**Crystals of the CsCl type and their elastic constant C12, elastic constant C44 and elastic constant C11**

Here you find calculated elastic constant C12, elastic constant C44 and elastic constant C11 for 7 crystals of the CsCl type. The method is RPBE, and the program is VASP.

```
crystal  C12 (GPa)  C44 (GPa)  C11 (GPa)
RuSi           131       71.5        484
TiRu           109       83.4        396
AlRu           141      121.7        307
AlCo           121      135.1        265
CoSi           196       65.9        183
ZnAu            99       40.8        108
MnZn            59       96.8         47
```

AlCo has the highest elastic constant C44 in the table, with 135.1 GPa. ZnAu has the lowest elastic constant C44, with 40.8 GPa. Plot elastic constant C11 against elastic constant C44 for these crystals. The points show no clear pattern.